For this exercise we calculated the elastic constant C11, elastic constant C44 and elastic constant C12 of 16 crystals of space group P-4m2 that contain molybdenum with MACE-MPA-0, using MACE 0.3.16, and collected the results in the table. Unlike the other values, the mean atomic mass needs no calculation beyond the formula.

| crystal | C11 (GPa) | C44 (GPa) | mean atomic mass (u) | C12 (GPa) |
|---|---|---|---|---|
| TaIr2Mo5 | 437.68 | 61.6 | 130.64 | 193.2 |
| NbIr2Mo5 | 405.95 | 63.7 | 119.64 | 163.5 |
| TiIr2Mo5 | 386.72 | 49.0 | 114.01 | 145.7 |
| TiCo3Pt3Mo | 366.46 | 133.8 | 113.23 | 193.1 |
| TiCo3Ir3Mo | 419.02 | 166.2 | 112.16 | 194.5 |
| NiPd2MoGe2 | 163.05 | 20.4 | 85.46 | 142.8 |
| TiCo3Rh3Mo | 351.62 | 138.3 | 78.67 | 179.2 |
| TiCo3Ru3Mo | 316.39 | 126.2 | 77.98 | 175.3 |
| TaNb2Co8Mo | 338.28 | 82.1 | 77.85 | 171.3 |
| Nb2Co8CuMo | 313.12 | 86.8 | 68.06 | 140.5 |
| TiCo8Mo3 | 291.63 | 77.4 | 67.27 | 116.1 |
| FeCo3Cu3Mo | 236.13 | 107.8 | 64.90 | 140.5 |
| Co4Ni3Mo | 323.23 | 144.5 | 63.47 | 162.8 |
| Ga2Fe3Mo3C2 | 404.10 | 77.8 | 61.89 | 145.2 |
| HfMo2SnO8 | 389.49 | 33.5 | 51.42 | 251.3 |
| MoSiC2 | 282.85 | 58.0 | 37.01 | 45.4 |

No crystal in the table exceeds TaIr2Mo5 in elastic constant C11 (437.68 GPa), and none falls below NiPd2MoGe2 (163.05 GPa). Compare the elastic constant C11 with the elastic constant C12: where one is higher, the other is usually higher too. Ga2Fe3Mo3C2 and TiCo3Ru3Mo go against this. The elastic constant C11 is higher for Ga2Fe3Mo3C2 (404.10 GPa) than for TiCo3Ru3Mo (316.39 GPa), whereas the elastic constant C12 of Ga2Fe3Mo3C2, 145.2 GPa, is lower than that of TiCo3Ru3Mo, 175.3 GPa. Another case that goes against the trend involves NbIr2Mo5 and TiCo3Pt3Mo. Although the elastic constant C11 of NbIr2Mo5 (405.95 GPa) is higher than that of TiCo3Pt3Mo (366.46 GPa), the elastic constant C12 of NbIr2Mo5 (163.5 GPa) is lower than that of TiCo3Pt3Mo (193.1 GPa). If we take only the 4 crystals that contain iridium, we find a mean elastic constant C11 of 412.34 GPa, compared with 314.70 GPa for all others. TiIr2Mo5 (386.72 GPa) and HfMo2SnO8 (389.49 GPa) are close in elastic constant C11, yet they stand well apart in elastic constant C12, at 145.7 GPa and 251.3 GPa.